## Overview of the mean nearest-neighbour distance and surface energy of films with (100) faces

Using Quantum ESPRESSO with PBE, I obtained the mean nearest-neighbour distance and surface energy of 11 films with (100) faces, listed in the table below.

| crystal | crystal structure | film | mean nearest-neighbour distance (Å) | surface energy (J/m²) |
|---|---|---|---|---|
| ZrHf3N4(100) | Imm2 | 6.3 Å | 2.14 | 2.4 |
| Ag3Pd(100) | Pnnm | 5.0 Å | 2.81 | 0.9 |
| NiPtGe2(100) | Pmn2_1 | 3.6 Å | 2.49 | 0.9 |
| CsPbBr3(100) | I4/mcm | 16.6 Å | 3.09 | 0.1 |
| HfSiSe(100) | P4/nmm | 8.9 Å | 2.62 | 1.7 |
| TaNbC2(100) | C2/m | 9.0 Å | 2.14 | 1.5 |
| WMo3N2(100) | Imm2 | 8.4 Å | 2.08 | 2.0 |
| NbW2(100) | Fmmm | 6.4 Å | 2.57 | 3.5 |
| V2CoRuSi2(100) | Pmn2_1 | 7.4 Å | 2.31 | 2.6 |
| LuYV2O8(100) | I-4m2 | 3.6 Å | 1.80 | 0.6 |
| TiSi2(100) | Fddd | 6.0 Å | 2.49 | 2.1 |

I obtain the largest mean nearest-neighbour distance for CsPbBr3(100), with 3.09 Å, and the smallest for LuYV2O8(100), with 1.80 Å. Within this set, the surface energy and the mean nearest-neighbour distance vary without any evident connection.